Calculated minimum optical phonon frequency and formation energy for crystals that contain platinum

The values below were calculated, not measured. They cover minimum optical phonon frequency and formation energy for 9 crystals that contain platinum and were obtained with SevenNet-0 in SevenNet.

```
crystal      structure  min. optical phonon at Γ (cm⁻¹)  formation energy (eV/atom)
YNbPt2            Amm2                             55.3                     −0.8555
SrCaCdPt2         Imm2                             58.6                     −0.7823
Pd3PtSi8         Pm-3m                             56.3                     −0.2926
HfPtS4           P-4m2                            −50.1                     −0.6160
Mn2Co3Pt          Cmmm                            −50.1                     −0.0068
Ni3PtSiGe3          Pm                             62.9                     −0.4086
Ga2FePt         P4/mmm                             77.1                     −0.3727
AlCuAgPt         F-43m                            106.1                     −0.3441
Fe2Co2Ni3Pt       Pmm2                             78.3                     −0.0177
```

No clear relation between formation energy and minimum optical phonon frequency was found in this table. In formation energy, the table spanned −0.8555 eV/atom (YNbPt2) to −0.0068 eV/atom (Mn2Co3Pt).

Phonon frequencies below zero in this table were imaginary frequencies written with a minus sign. They indicated that the structure, in the form computed, was not stable.